Here are 8 single layers with their minimum direct gap, mean nearest-neighbour distance and ionisation energy. Every value comes from an MS2 calculation in GPAW.

<table>
<tr><th>crystal</th><th>minimum direct gap (eV)</th><th>mean nearest-neighbour distance (Å)</th><th>ionisation energy (eV)</th></tr>
<tr><td>SnS2</td><td>2.307</td><td>2.5663</td><td>7.06</td></tr>
<tr><td>ZrS2</td><td>2.048</td><td>2.5655</td><td>6.77</td></tr>
<tr><td>GaSe</td><td>2.595</td><td>2.4557</td><td>6.04</td></tr>
<tr><td>WMoS4</td><td>1.769</td><td>2.4025</td><td>6.00</td></tr>
<tr><td>GaN</td><td>2.519</td><td>1.8756</td><td>5.50</td></tr>
<tr><td>MoTe2</td><td>1.232</td><td>2.7001</td><td>5.01</td></tr>
<tr><td>WTe2</td><td>1.236</td><td>2.7019</td><td>4.84</td></tr>
<tr><td>HfTeS</td><td>0.766</td><td>2.6462</td><td>4.74</td></tr>
</table>

SnS2 has the highest ionisation energy in the table, 7.06 eV, while HfTeS has the lowest, 4.74 eV. A higher ionisation energy usually comes with a larger minimum direct gap here, with some exceptions. SnS2 breaks this: its ionisation energy is higher than that of GaSe, 7.06 eV against 6.04 eV, yet its minimum direct gap is smaller, 2.307 eV against 2.595 eV.